A table of work function and density of states near the Fermi level for films with (100) faces

Below you will find 10 films with (100) faces. Their work function and density of states near the Fermi level were calculated with TM, and VASP 6.6.1 was the program used. For the geometry, the structures were taken as relaxed earlier with r2SCAN.

```
crystal	crystal structure	film	work function (eV)	DOS within 0.2 eV of the Fermi level (states/eV per atom)
Sc2AlSi2(100)	P4/mbm	19.6 Å	3.571	0.45
Zr2Sb(100)	I4/mmm	6.1 Å	3.637	1.46
HfNbO4(100)	P-42_1m	4.8 Å	3.744	0.37
LaCuAuGe2(100)	I-4m2	8.5 Å	3.919	0.45
Hf2TiN3(100)	P2_1/m	10.8 Å	3.979	0.41
NbAl3(100)	I4/mmm	3.8 Å	4.210	0.92
Ta2Ni3(100)	P4/nmm	9.4 Å	4.301	0.86
ZnGaCuIr(100)	I-4m2	7.6 Å	4.493	0.40
Al4CoNiRu2(100)	I4/mmm	10.4 Å	4.859	0.62
Pd8Mo(100)	I4/mmm	8.2 Å	4.898	1.22
```

In this set of crystals, the density of states near the Fermi level does not tell us much about the work function. The two show no clear connection. Looking down the column, Pd8Mo(100) has the largest work function in the table (4.898 eV), while Sc2AlSi2(100) has the smallest (3.571 eV).